For this comparison I took 18 crystals that contain bismuth and calculated their volume per atom and density with PBEsol, using VASP. The mean atomic mass in the table follows from the formula alone, not from any calculation.

| crystal | mean atomic mass (u) | volume per atom (Å³) | density (g/cm³) |
|---|---|---|---|
| MoBi (WC type) | 152.5 | 10.63 | 23.82 |
| Ta2Bi (P6_3/mmc) | 190.3 | 19.79 | 15.97 |
| BiN (NiAs type) | 111.5 | 16.74 | 11.06 |
| BBi (rock salt) | 109.9 | 17.63 | 10.35 |
| BBi (CsCl type) | 109.9 | 18.39 | 9.92 |
| BiSe (CsCl type) | 144.0 | 24.33 | 9.83 |
| BiN (P4/nmm) | 111.5 | 19.48 | 9.50 |
| BiS (P4mm) | 120.5 | 21.84 | 9.16 |
| BiTe (P-3m1) | 168.3 | 33.54 | 8.33 |
| LaBi (rock salt) | 173.9 | 35.16 | 8.21 |
| BiS (rock salt) | 120.5 | 25.12 | 7.97 |
| Bi2Te3 (P-3m1) | 160.2 | 33.88 | 7.85 |
| RbBi2 (cubic Laves) | 167.8 | 35.89 | 7.76 |
| LiBiSe2 (P4/nmm) | 93.5 | 24.69 | 6.29 |
| Mg2BiAs2 (Immm) | 81.5 | 22.40 | 6.04 |
| Cs3Bi (Fm-3m) | 151.9 | 48.51 | 5.20 |
| Cs2AgBiBr6 (Fm-3m) | 106.2 | 35.00 | 5.04 |
| CsMgBiO3 (R3m) | 69.0 | 22.78 | 5.03 |

Of all the crystals in the table, Cs3Bi has the largest volume per atom, 48.51 Å³. The smallest volume per atom, 10.63 Å³, belongs to MoBi. The density and the volume per atom largely move against each other: the higher the one, the smaller the other, as a rule. LaBi and CsMgBiO3 break the pattern. With 8.21 g/cm³, LaBi has the higher density (against 5.03 g/cm³ for CsMgBiO3), while its volume per atom of 35.16 Å³ is larger than the 22.78 Å³ of CsMgBiO3. Although LaBi has more volume per atom than CsMgBiO3, it ends up denser. Its atoms average 173.9 u, while those of CsMgBiO3 average 69.0 u, and with density defined as mean atomic mass over volume per atom, this mass difference is what decides the matter. I found another exception in BiTe and Mg2BiAs2. Although BiTe has the higher density of the two, 8.33 g/cm³ versus 6.04 g/cm³, its volume per atom is larger: 33.54 Å³ against 22.40 Å³ for Mg2BiAs2. At first sight it seems odd that BiTe is the denser of the two, since its atoms take up more room than those of Mg2BiAs2. The explanation lies entirely in the mass: an average of 168.3 u per atom for BiTe against 81.5 u for Mg2BiAs2. Because density is mean atomic mass over volume per atom, that difference outweighs the larger volume. On average, the volume per atom is 35.43 Å³ for the 3 crystals that contain caesium and 23.97 Å³ for the rest.